**Calculated mean nearest-neighbour distances of crystals of space group I-4m2 that contain nitrogen**

Listed here are mean nearest-neighbour distances for 10 crystals of space group I-4m2 that contain nitrogen. They were obtained from calculations with Quantum ESPRESSO at the PBEsol level. The mean atomic mass requires no calculation beyond the formula of each crystal. Whether each of these crystals can be synthesised is not shown by calculations of this kind, and some are known only on paper.

\begin{tabular}{lrr}
\hline
crystal & mean atomic mass (u) & mean nearest-neighbour distance (Å) \\
\hline
B7PN6 & 13.62 & 1.6050 \\
Al3Ga5N8 & 33.85 & 1.9100 \\
CrWCN & 65.46 & 2.0652 \\
SnSeSN2 & 51.55 & 2.1052 \\
Al2GaN3 & 27.62 & 1.9042 \\
Au4BrN & 146.97 & 2.2044 \\
AlIn2Sb2N & 85.69 & 2.4441 \\
Ca2LaTaN4 & 57.01 & 2.2466 \\
YSc2GaN4 & 38.07 & 2.2221 \\
Zr2Hf2CN2 & 82.78 & 2.2375 \\
\hline
\end{tabular}

At the upper end of the mean nearest-neighbour distance range is AlIn2Sb2N with 2.4441 Å. At the lower end is B7PN6 with 1.6050 Å. There is a tendency for the mean atomic mass to be higher in crystals whose mean nearest-neighbour distance is larger, with some exceptions.

A counterexample is Ca2LaTaN4 against Au4BrN: its mean nearest-neighbour distance is larger (2.2466 Å against 2.2044 Å), but its mean atomic mass of 57.01 u is lower than the 146.97 u of Au4BrN. Au4BrN and YSc2GaN4 have nearly the same mean nearest-neighbour distance (2.2044 Å and 2.2221 Å) but clearly different mean atomic masses (146.97 u and 38.07 u).